Listed are 7 crystals of two elements with their effective hole mass, minimum direct gap, density and effective electron mass, as calculated by PBE+D3(BJ) in VASP 6.6.1.

```
crystal	structure	hole mass (mₑ)	minimum direct gap (eV)	density (g/cm³)	electron mass (mₑ)
CaBr2	Pnnm	0.924	4.545	3.465	0.808
MoS2	R3m	0.683	1.774	5.160	0.613
CdI2	CdI2 type	0.673	2.531	5.725	0.452
H2O	I4_1/amd	3.528	5.636	1.601	0.453
SnC	zinc blende	0.163	0.712	6.696	0.071
MgO	rock salt	0.859	4.801	3.610	0.351
BiI3	P-31m	1.276	2.201	5.789	0.353
```

The density is highest for SnC, with 6.696 g/cm³, and lowest for H2O, with 1.601 g/cm³. A higher density mostly goes with a smaller minimum direct gap. The tendency does not hold for CdI2 compared with MoS2. With density values of 5.725 g/cm³ and 5.160 g/cm³, their minimum direct gaps are 2.531 eV and 1.774 eV, so the minimum direct gap of CdI2 is larger.